Crystals of space group I-4m2 and their band gaps

Calculations with B3LYP in VASP gave the band gaps of 9 crystals of space group I-4m2. The table shows the results. A separate relaxation with r2SCAN gave the crystal structures used here. The column for mean atomic mass does not come from the calculations. It is taken from the formula.

```json
[
  {"crystal": "Ga5In3Sb8", "band gap (eV)": 0.3, "mean atomic mass (u)": 104.20},
  {"crystal": "Mg4CdO5", "band gap (eV)": 3.8, "mean atomic mass (u)": 28.96},
  {"crystal": "Y2VPO8", "band gap (eV)": 4.9, "mean atomic mass (u)": 32.31},
  {"crystal": "ScTaSiGeO8", "band gap (eV)": 5.8, "mean atomic mass (u)": 37.88},
  {"crystal": "Sc2AsPO8", "band gap (eV)": 6.5, "mean atomic mass (u)": 26.98},
  {"crystal": "KInF4", "band gap (eV)": 6.5, "mean atomic mass (u)": 38.32},
  {"crystal": "KGaF4", "band gap (eV)": 7.8, "mean atomic mass (u)": 30.80},
  {"crystal": "KScF4", "band gap (eV)": 8.3, "mean atomic mass (u)": 26.67},
  {"crystal": "KAlF4", "band gap (eV)": 9.1, "mean atomic mass (u)": 23.68}
]
```

The band gap tends to fall as the mean atomic mass rises. When the mean atomic mass is higher, the band gap is mostly smaller. KInF4 and Mg4CdO5 go against this trend. KInF4 has the higher mean atomic mass of the two, 38.32 u against 28.96 u. Yet its band gap is larger: 6.5 eV against 3.8 eV. In this table, the band gap of KAlF4 is the largest, at 9.1 eV. That of Ga5In3Sb8 is the smallest, at 0.3 eV. We can split the table in two. The 4 crystals that contain potassium average 7.9 eV in band gap. The others average 4.3 eV. In the series KAlF4 9.1 eV, KGaF4 7.8 eV, KInF4 6.5 eV, one element moves down its group. The band gap decreases with each step.